### Results for crystals of space group P3m1: electronic permittivity, mean nearest-neighbour distance and static permittivity

I calculated the electronic permittivity, mean nearest-neighbour distance and static permittivity of 6 crystals of space group P3m1 with r2SCAN+D3(BJ)-ATM, using the unnamed code, and the values are collected below.

```
crystal   electronic relative permittivity  mean nearest-neighbour distance (Å)  static relative permittivity
KLaZnH6                               5.95                                1.966                         31.11
MgZn3O4                               3.83                                1.966                          7.93
TiZnN2                               10.71                                1.975                        165.59
MgZn3S4                               4.97                                2.337                          7.87
Al3AsP2                               7.58                                2.377                          9.67
MgZn3Se4                              5.77                                2.456                          8.62
```

Replacing one element by the next in its group, as in MgZn3O4 1.966 Å, MgZn3S4 2.337 Å, MgZn3Se4 2.456 Å, raises the mean nearest-neighbour distance at each step. I find no clear link between the static permittivity and the mean nearest-neighbour distance in this set.